**Crystals with the rock-salt structure: density and mean nearest-neighbour distance**

This table gives the density and mean nearest-neighbour distance of 14 crystals with the rock-salt structure. The values come from OFR2 calculations run in VASP. The mean atomic mass was taken from the formula, not from the calculations.

| crystal | density (g/cm³) | mean nearest-neighbour distance (Å) | mean atomic mass (u) |
|---|---|---|---|
| TaN | 15.265 | 2.197 | 97.48 |
| HgSe | 10.059 | 2.847 | 139.78 |
| BiTe | 8.534 | 3.199 | 168.29 |
| GaN | 7.388 | 2.111 | 41.87 |
| CdSe | 7.083 | 2.820 | 95.69 |
| InAs | 6.987 | 2.825 | 94.87 |
| GaSb | 6.914 | 2.844 | 95.74 |
| GaAs | 6.472 | 2.647 | 72.32 |
| BeTe | 5.971 | 2.668 | 68.31 |
| SrO | 5.076 | 2.569 | 51.81 |
| GaP | 5.038 | 2.551 | 50.35 |
| AlAs | 4.677 | 2.625 | 50.95 |
| ScN | 4.338 | 2.243 | 29.48 |
| CaO | 3.423 | 2.387 | 28.04 |

The largest value of the mean nearest-neighbour distance is 3.199 Å, for BiTe. The smallest is 2.111 Å, for GaN. In most cases, the crystal with the higher mean atomic mass also has the larger mean nearest-neighbour distance. Some pairs break this pattern. TaN and BeTe form an exception. The mean atomic mass of TaN is 97.48 u, against 68.31 u for BeTe. The mean nearest-neighbour distance of TaN is 2.197 Å, which is smaller than the 2.668 Å of BeTe. In the series GaN 2.111 Å, GaP 2.551 Å, GaAs 2.647 Å, GaSb 2.844 Å, only one element changes, moving down its group. The mean nearest-neighbour distance increases every time. TaN and GaSb agree closely in mean atomic mass, with 97.48 u and 95.74 u. They differ clearly in mean nearest-neighbour distance, with 2.197 Å and 2.844 Å.